**Crystals that contain silver: densities of states near the Fermi level from calculation**

Listed here are 9 crystals that contain silver together with their densities of states near the Fermi level, which were obtained from PBE+D3 calculations in GPAW. All crystal structures were relaxed beforehand with PBE. Mean atomic masses were obtained from the formulas and are not outputs of the calculations.

| crystal | DOS within 0.2 eV of the Fermi level (states/eV per atom) | mean atomic mass (u) |
|---|---|---|
| Zn2CuAg (P4/mmm) | 0.253 | 76 |
| Mg2CuAg (P4/mmm) | 0.286 | 55 |
| Ag3Sn (Pmmn) | 0.289 | 111 |
| ZnAg (CsCl type) | 0.250 | 87 |
| LiCdAg2 (Heusler) | 0.311 | 84 |
| CuAgAu2 (P4/mmm) | 0.278 | 141 |
| Cd2CuAg (P4/mmm) | 0.273 | 99 |
| LiAgB2C2 (P-3m1) | 0.085 | 27 |
| LiAg2 (CdI2 type) | 0.295 | 74 |

Comparing the density of states near the Fermi level with the mean atomic mass across the table reveals no systematic trend. At the upper end of the range of density of states near the Fermi level lies LiCdAg2 with 0.311 states/eV per atom, and at the lower end LiAgB2C2 with 0.085 states/eV per atom.